For 14 crystals that contain titanium, the table gives the minimum direct gaps as obtained from WC calculations carried out with FLEUR. The crystal structures used here had been relaxed beforehand with PBEsol. The mean atomic mass is simply obtained from the formula, whereas the other values come from the calculations.

| crystal | structure | mean atomic mass (u) | minimum direct gap (eV) |
|---|---|---|---|
| TiPbTeO2 | P4mm | 82.93 | 0.705 |
| TiNiGe | half-Heusler | 59.73 | 1.379 |
| HfTiS4 | I-4 | 59.10 | 2.001 |
| Sr2TiPbO6 | P4/mmm | 52.63 | 1.108 |
| HfTiSn2O8 | C2/m | 49.31 | 2.007 |
| BaSrTi2O6 | R3m | 41.67 | 2.066 |
| Sr2ZrTiO6 | Fm-3m | 41.03 | 2.443 |
| Sr3ZrTi2O9 | P-3m1 | 39.59 | 2.421 |
| Zr3TiO8 | R-3m | 37.46 | 2.110 |
| SrTiO3 | R3c | 36.70 | 2.126 |
| SrTiO3 | Amm2 | 36.70 | 2.318 |
| CaTiO3 | Amm2 | 27.19 | 2.851 |
| TiO2 | fluorite | 26.62 | 1.813 |
| TiO2 | I4_1/amd | 26.62 | 2.428 |

If the crystals are compared in pairs, the one with the larger minimum direct gap mostly has the lower mean atomic mass. The trend does not hold for Sr2ZrTiO6 and TiO2 (fluorite). With 2.443 eV, Sr2ZrTiO6 has the larger minimum direct gap (against 1.813 eV for TiO2 (fluorite)), but its mean atomic mass is higher: 41.03 u against 26.62 u. The minimum direct gap ranges from 0.705 eV for TiPbTeO2 to 2.851 eV for CaTiO3.